Films with (0001) faces: electron affinity, minimum direct gap and ionisation energy

The table below lists the electron affinity, minimum direct gap and ionisation energy of 12 films with (0001) faces, all calculated with PBEsol in the unnamed code.

| crystal | crystal structure | film | electron affinity (eV) | minimum direct gap (eV) | ionisation energy (eV) |
|---|---|---|---|---|---|
| GeO2(0001) | P3_221 | 7.6 Å | 5.448 | 2.84 | 8.2 |
| SnO2(0001) | P3_221 | 14.6 Å | 5.807 | 1.59 | 7.4 |
| Sc2O3(0001) | P-3m1 | 16.6 Å | 3.237 | 4.02 | 6.9 |
| Y2O3(0001) | P-3m1 | 11.6 Å | 2.192 | 4.29 | 6.4 |
| GaInO3(0001) | R-3 | 18.8 Å | 4.542 | 1.70 | 6.2 |
| Si3N4(0001) | P6_3/m | 7.3 Å | 3.884 | 1.93 | 5.8 |
| Si3As3N(0001) | P6_3/m | 3.8 Å | 3.695 | 2.17 | 5.8 |
| LaOF(0001) | R-3m | 20.1 Å | 1.598 | 4.04 | 5.6 |
| SiGe(0001) | R-3m | 6.4 Å, H-capped | 3.335 | 1.41 | 4.7 |
| Ge(0001) | P6_3/mmc | 6.6 Å, H-capped | 3.880 | 0.69 | 4.6 |
| MgNiO3(0001) | R-3 | 4.5 Å | 3.022 | 1.32 | 4.3 |
| GeSb2Te2Se2(0001) | R-3m | 13.0 Å | 3.836 | 0.59 | 4.2 |

As a rough rule in this table, the minimum direct gap is larger for crystals whose ionisation energy is higher, although not every pair follows it. This does not hold for SnO2(0001) and LaOF(0001): the ionisation energy of SnO2(0001) is higher (7.4 eV compared with 5.6 eV), but its minimum direct gap is smaller, 1.59 eV against 4.04 eV. Y2O3(0001) has the largest minimum direct gap in the table at 4.29 eV, while GeSb2Te2Se2(0001) has the smallest at 0.59 eV.